## Table of volume per atom and lattice parameter b for crystals of space group P2/m that contain bismuth

PET-MAD-S 1.6 calculations in UPET give the volume per atom and lattice parameter b of the 6 crystals of space group P2/m that contain bismuth listed here. Whether each of these crystals can actually be made is not shown by such calculations, and some are known only on paper.

```
crystal,volume per atom (Å³),b (Å)
SrCaCd4Bi4,31.92,4.82
CuAu3Bi4,24.68,4.52
GeBiTe2,30.75,4.45
BaCaGa2Bi2,31.42,4.42
Na2LiBi3S6,22.36,4.04
CoBiTe,22.29,3.84
```

- The largest volume per atom in the table belongs to SrCaCd4Bi4, 31.92 Å³, the smallest to CoBiTe, 22.29 Å³.
- The lattice parameter b mostly rises with the volume per atom: a larger volume per atom tends to mean a larger lattice parameter b.
- Exceptions exist. For BaCaGa2Bi2, the volume per atom is 31.42 Å³ and the lattice parameter b 4.42 Å, for CuAu3Bi4 they are 24.68 Å³ and 4.52 Å, so the volume per atom of BaCaGa2Bi2 is larger while its lattice parameter b is smaller.